**Calculated minimum direct gap and effective hole mass for crystals that contain lead**

Here are minimum direct gap and effective hole mass for 16 crystals that contain lead. None of these are measured. They were calculated with PBE in CP2K 2026.2. The structures used here come from an earlier relaxation with r2SCAN. Mean atomic mass comes from the formula alone. No calculation is needed.

```
crystal              mean atomic mass (u)  minimum direct gap (eV)  hole mass (mₑ)
SrHfSnPbO6 (Pmmm)                    68.8                      3.3            0.59
ZrHf2Pb3O9 (P4/mmm)                  80.9                      2.4            1.74
WPb3BrClO5 (Cmcm)                    91.0                      2.6            0.76
BaSrHfPbO6 (F-43m)                   70.7                      2.5            1.25
Hf2SnPb3O9 (P4/mmm)                  82.8                      2.5            1.72
CaZr2PbO6 (I-42m)                    52.6                      3.4            1.19
ZrTiPb2O6 (P4mm)                     64.9                      2.9            0.53
Ti2SnPb3O9 (Cm)                      65.3                      2.5            0.60
TiSnPb2O6 (P4/mmm)                   67.7                      1.7            0.46
ZrIn2PbO6 (R32)                      62.4                      2.1            1.91
Zr2Pb3O7 (I4/mmm)                    76.3                      2.0            0.52
Nb2Pb4O9 (P-3m1)                     77.2                      2.5            1.42
Sr2TiPbO6 (Fm-3m)                    52.6                      2.0            1.19
Si2GePbO8 (P3m1)                     38.7                      1.3            2.37
BaZr2PbO6 (Cmcm)                     62.3                      3.3            0.73
ZrHfPb2O6 (Fm-3m)                    78.0                      2.4            0.46
```

Consider the 4 crystals that contain titanium. On average their effective hole mass is 0.69 mₑ. The remaining crystals average 1.22 mₑ. In this table, minimum direct gap and effective hole mass show no clear relation.